## Density of states near the Fermi level, degree of spin polarisation near the Fermi level and net spin moment per atom in a set of crystals that contain platinum

The table below gives the density of states near the Fermi level, degree of spin polarisation near the Fermi level and net spin moment per atom of 6 crystals that contain platinum, calculated with WC in SIESTA. Note on method: the structures were relaxed with r2SCAN ahead of, and independently of, the calculations reported here. Mean atomic masses are included for reference. They are fixed by the composition and do not come from the calculations.

```
crystal,DOS within 0.2 eV of the Fermi level (states/eV per atom),degree of spin polarisation (%),mean atomic mass (u),net moment per atom (μB)
MnFeNiPt (P4mm),1.3,74,91.14,2.0
V3Pd3Pt2Ge2 (P3m1),1.3,26,100.75,0.6
FeCoNiPt (P4mm),1.0,70,92.14,1.5
TiFeNiPt (P4mm),0.9,65,89.37,0.7
V2Zn5Pt (C222),0.8,50,77.98,0.4
Al4Co2Pt (Cm),0.6,34,60.12,0.1
```

Taken as a whole, the table suggests that a higher density of states near the Fermi level usually accompanies a higher mean atomic mass. An exception is FeCoNiPt compared with MnFeNiPt: although the mean atomic mass of FeCoNiPt is higher (92.14 u against 91.14 u), its density of states near the Fermi level is lower (1.0 states/eV per atom against 1.3 states/eV per atom).